Computed mean nearest-neighbour distance, maximum zone-centre phonon frequency without LO shift and static permittivity of selected crystals that contain sulfur

Listed are 10 crystals that contain sulfur together with their mean nearest-neighbour distance, maximum zone-centre phonon frequency without LO shift and static permittivity. The values were calculated in the unnamed plane-wave code with r2SCAN+D3(BJ).

| crystal | mean nearest-neighbour distance (Å) | max. phonon at Γ, no LO shift (cm⁻¹) | static relative permittivity |
|---|---|---|---|
| CuCSN (P6_3mc) | 1.47 | 2212.7 | 5 |
| MgCu2SiS4 (I-42m) | 2.21 | 512.4 | 8 |
| AgGaS2 (I-42d) | 2.34 | 367.9 | 9 |
| MoS2 (P6_3/mmc) | 2.40 | 476.2 | 12 |
| WS2 (R3m) | 2.40 | 439.2 | 11 |
| WMoSe2S2 (Cm) | 2.44 | 436.1 | 12 |
| PtSnS4 (P3m1) | 2.47 | 366.0 | 13 |
| Mg4CdSe4S (Imm2) | 2.54 | 355.4 | 7 |
| SnSeS (P-3m1) | 2.63 | 333.2 | 15 |
| SnSeS (P3m1) | 2.63 | 318.9 | 15 |

Of the crystals listed, 3 contain tin. Their static permittivity averages 14, while the remaining crystals average 9. Crystals with a larger mean nearest-neighbour distance tend, on the whole, to have a higher static permittivity as well. An exception is Mg4CdSe4S compared with MoS2: its mean nearest-neighbour distance is larger, 2.54 Å against 2.40 Å, yet its static permittivity, 7, is lower than the 12 of MoS2.